## Point defects in crystals that contain nitrogen compared by maximum shift of a host atom and outward shift of the neighbours

The table lists maximum shift of a host atom and outward shift of the neighbours for 8 point defects in crystals that contain nitrogen. All values were calculated with PET-OMat-S in UPET.

```
crystal,crystal structure,defect,max. shift of a host atom (Å),mean outward shift of neighbours (Å)
Al2BN3,–,"N vacancy, sheet, cell of 23 atoms",0.344,0.344
Al5GaN6,P31m,"Al vacancy (site 2 of 2), cell of 35 atoms",0.200,0.188
BN,Cmc2_1,"B-on-N antisite, −3% biaxial strain in the (10-10) plane, cell of 32 atoms",0.170,0.087
ScAlN2,P3m1,"N vacancy (next to 3 Al and 1 Sc), cell of 35 atoms",0.111,0.069
MoN,P6_3mc,"N vacancy (site 2 of 2), cell of 31 atoms",0.080,-0.008
Zr2Hf3N5,R-3m,"N vacancy (site 1 of 3), cell of 29 atoms",0.063,0.053
ZrN,NiAs type,"N vacancy, cell of 35 atoms",0.059,0.025
NbW2CN2,P3m1,"N vacancy (next to 6 W), cell of 23 atoms",0.030,-0.026
```

Of all the crystals here, the N vacancy in Al2BN3 has the largest outward shift of the neighbours. Its value is 0.344 Å. The smallest outward shift of the neighbours is that of the N vacancy in NbW2CN2, -0.026 Å. There is a tendency here. Crystals with a larger outward shift of the neighbours mostly show a larger maximum shift of a host atom too. Take the N vacancy in Zr2Hf3N5 and the N vacancy in MoN. The N vacancy in Zr2Hf3N5 has the larger outward shift of the neighbours, 0.053 Å against -0.008 Å. But its maximum shift of a host atom is smaller, 0.063 Å against 0.080 Å. A mean outward shift of the neighbours of 0.200 Å holds for the 3 crystals that contain aluminium. The remaining crystals average 0.026 Å.